### Volume per atom, net spin moment per atom, formation energy and density across crystals of three elements

The table below holds calculated values of volume per atom, net spin moment per atom, formation energy and density for 8 crystals of three elements. All of them come from PBEsol runs in VASP.

<table>
<tr><th>crystal</th><th>volume per atom (Å³)</th><th>net moment per atom (μB)</th><th>formation energy (eV/atom)</th><th>density (g/cm³)</th></tr>
<tr><td>Mn2AgTe4 (spinel)</td><td>25.501</td><td>0.91</td><td>−0.11</td><td>6.8</td></tr>
<tr><td>GdScIr4 (F-43m)</td><td>17.073</td><td>1.17</td><td>−0.74</td><td>15.7</td></tr>
<tr><td>YMnCo (Imma)</td><td>15.167</td><td>0.82</td><td>−0.07</td><td>7.4</td></tr>
<tr><td>Co2PtMo (I4/mmm)</td><td>12.596</td><td>0.00</td><td>0.00</td><td>13.5</td></tr>
<tr><td>YMnO3 (P6_3/mmc)</td><td>12.293</td><td>0.80</td><td>−2.72</td><td>5.2</td></tr>
<tr><td>Co2Ni5Pt (Cmmm)</td><td>11.058</td><td>0.88</td><td>−0.01</td><td>11.4</td></tr>
<tr><td>NiSnO3 (R3c)</td><td>10.888</td><td>0.00</td><td>−1.32</td><td>6.9</td></tr>
<tr><td>CdNi3O4 (Pm-3m)</td><td>10.157</td><td>0.69</td><td>−0.50</td><td>7.2</td></tr>
</table>

Co2Ni5Pt and NiSnO3 have nearly the same volume per atom (11.058 Å³ and 10.888 Å³) but clearly different net spin moments per atom (0.88 μB and 0.00 μB). In most pairs of crystals, the one with the larger volume per atom also has the larger net spin moment per atom. Co2PtMo breaks the pattern relative to Co2Ni5Pt. Its volume per atom is larger (12.596 Å³ against 11.058 Å³), and still its net spin moment per atom is smaller (0.00 μB against 0.88 μB).